For 11 crystals that contain vanadium, we calculated the mean nearest-neighbour distance and maximum atomic spin moment using PBEsol as implemented in VASP 6.6.1, and the results are collected here.

```json
[
  {"crystal": "HfV3O8", "structure": "P2/m", "mean nearest-neighbour distance (Å)": 1.92, "max. spin moment of an atom (μB)": 1.192},
  {"crystal": "Ti3VO8", "structure": "C222", "mean nearest-neighbour distance (Å)": 1.91, "max. spin moment of an atom (μB)": 0.839},
  {"crystal": "VBeFe2", "structure": "Heusler", "mean nearest-neighbour distance (Å)": 2.35, "max. spin moment of an atom (μB)": 0.525},
  {"crystal": "HfTi2VO8", "structure": "Cm", "mean nearest-neighbour distance (Å)": 1.86, "max. spin moment of an atom (μB)": 0.901},
  {"crystal": "BaNaVF6", "structure": "P312", "mean nearest-neighbour distance (Å)": 2.05, "max. spin moment of an atom (μB)": 1.836},
  {"crystal": "Hf3VO8", "structure": "Immm", "mean nearest-neighbour distance (Å)": 1.99, "max. spin moment of an atom (μB)": 0.981},
  {"crystal": "HfNbVMoO8", "structure": "P2", "mean nearest-neighbour distance (Å)": 1.98, "max. spin moment of an atom (μB)": 1.833},
  {"crystal": "VZn3", "structure": "Fmmm", "mean nearest-neighbour distance (Å)": 2.62, "max. spin moment of an atom (μB)": 1.998},
  {"crystal": "TiV3O8", "structure": "C222", "mean nearest-neighbour distance (Å)": 1.90, "max. spin moment of an atom (μB)": 0.997},
  {"crystal": "VMn2Si", "structure": "Heusler", "mean nearest-neighbour distance (Å)": 2.43, "max. spin moment of an atom (μB)": 0.518},
  {"crystal": "VPt", "structure": "CsCl type", "mean nearest-neighbour distance (Å)": 2.67, "max. spin moment of an atom (μB)": 1.514}
]
```

No clear trend links the maximum atomic spin moment to the mean nearest-neighbour distance within this table. VZn3 shows the largest maximum atomic spin moment in the table, at 1.998 μB, while VMn2Si shows the smallest, at 0.518 μB.